# Calculated net spin moment per atom and density of states near the Fermi level for crystals of the CsCl type

We ran WC calculations in FLEUR for 17 crystals of the CsCl type. The table shows the resulting net spin moment per atom and density of states near the Fermi level. The crystal structures were relaxed beforehand with r2SCAN. Mean atomic masses were not calculated. They were taken from the formulas.

| crystal | net moment per atom (μB) | DOS within 0.2 eV of the Fermi level (states/eV per atom) | mean atomic mass (u) |
|---|---|---|---|
| NiO | 0.9 | 1.35 | 37.3 |
| CoSi | 0.3 | 0.89 | 43.5 |
| TiCo | 0.4 | 1.06 | 53.4 |
| VCo | 0.9 | 1.04 | 54.9 |
| MnFe | 1.6 | 1.23 | 55.4 |
| MnCo | 2.0 | 0.89 | 56.9 |
| FeNi | 1.7 | 1.59 | 57.3 |
| FeCo | 2.2 | 0.80 | 57.4 |
| CoCu | 0.7 | 0.91 | 61.2 |
| ZrCo | 0.4 | 1.02 | 75.1 |
| VRh | 0.8 | 1.56 | 76.9 |
| CoRu | 0.9 | 1.94 | 80.0 |
| MnPd | 2.2 | 0.57 | 80.7 |
| FePd | 1.7 | 1.44 | 81.1 |
| VPt | 1.0 | 1.74 | 123.0 |
| FePt | 1.7 | 1.38 | 125.5 |
| AuIr | 0.0 | 1.60 | 194.6 |

3 crystals in the table contain manganese. Their mean net spin moment per atom is 1.9 μB, compared with 1.0 μB for the remaining ones. The density of states near the Fermi level does not follow the net spin moment per atom in any obvious way.